**Calculated Fermi velocity, lattice parameter a and bulk modulus of crystals with the rock-salt structure**

We calculated the Fermi velocity, lattice parameter a and bulk modulus of 14 crystals with the rock-salt structure with PBEsol in the unnamed plane-wave code. The results are collected in the table below. Only the mean atomic mass does not come from the calculations. It is computed from the formula.

| crystal | mean Fermi velocity (×10⁵ m/s) | a (Å) | mean atomic mass (u) | bulk modulus (GPa) |
|---|---|---|---|---|
| ScS | 7.56 | 5.15 | 38.51 | 111 |
| GaP | 8.33 | 5.09 | 50.35 | 99 |
| AlAs | 7.57 | 5.25 | 50.95 | 88 |
| TiAs | 4.50 | 5.12 | 61.39 | 128 |
| SnC | 6.68 | 4.74 | 65.36 | 148 |
| SnN | 8.16 | 4.84 | 66.36 | 146 |
| GaAs | 9.69 | 5.30 | 72.32 | 83 |
| SiSn | 12.90 | 5.58 | 73.40 | 76 |
| LaS | 7.19 | 5.81 | 85.48 | 90 |
| SnAs | 15.12 | 5.71 | 96.82 | 74 |
| LuS | 9.64 | 5.31 | 103.52 | 113 |
| InTe | 10.10 | 6.16 | 121.21 | 49 |
| LaSb | 5.08 | 6.45 | 130.34 | 57 |
| YBi | 7.39 | 6.24 | 148.94 | 60 |

Crystals with a larger lattice parameter a mostly have a lower bulk modulus. This is a tendency, not a strict rule. The tendency does not hold for LaS and GaAs. For LaS, the lattice parameter a is 5.81 Å and the bulk modulus is 90 GPa. For GaAs, they are 5.30 Å and 83 GPa. So LaS has the larger lattice parameter a but the higher bulk modulus. Of all crystals in the table, LaSb has the largest lattice parameter a and SnC the smallest.